For 13 crystals that contain oxygen, minimum direct gaps as calculated with rSCAN using VASP. Crystal structures relaxed with LDA before these calculations. Mean atomic mass: from the formula, not from the calculations.

| crystal | minimum direct gap (eV) | mean atomic mass (u) |
|---|---|---|
| VInO4 (Cmcm) | 3.66 | 38.29 |
| ZrO2 (rutile) | 4.18 | 41.07 |
| CsYO2 (P4mm) | 0.74 | 63.45 |
| Ba2HfPbO6 (P4/mmm) | 2.56 | 75.63 |
| Mg2ZnO3 (P-3m1) | 4.19 | 27.00 |
| CsBiO2 (P4mm) | 2.05 | 93.47 |
| InBiO4 (Cmcm) | 0.46 | 64.63 |
| TaAlO4 (P-4m2) | 3.56 | 45.32 |
| SnPbBi2O6 (R3) | 2.66 | 83.99 |
| SiGeO4 (P2_1) | 4.99 | 27.45 |
| InAsO4 (Cmcm) | 2.70 | 42.29 |
| Ba2ZrHfO6 (P4/mmm) | 4.04 | 64.04 |
| ZrO2 (I4_1/amd) | 4.75 | 41.07 |

Of all entries, SiGeO4 has the largest minimum direct gap and InBiO4 the smallest minimum direct gap, with 4.99 eV and 0.46 eV. Mean atomic mass tends to fall as minimum direct gap rises in this table.

SnPbBi2O6 and CsYO2 go against this. SnPbBi2O6 has the larger minimum direct gap (2.66 eV against 0.74 eV) but a higher mean atomic mass (83.99 u against 63.45 u). Minimum direct gap hardly separates SnPbBi2O6 and InAsO4 (2.66 eV, 2.70 eV), but mean atomic mass does (83.99 u, 42.29 u).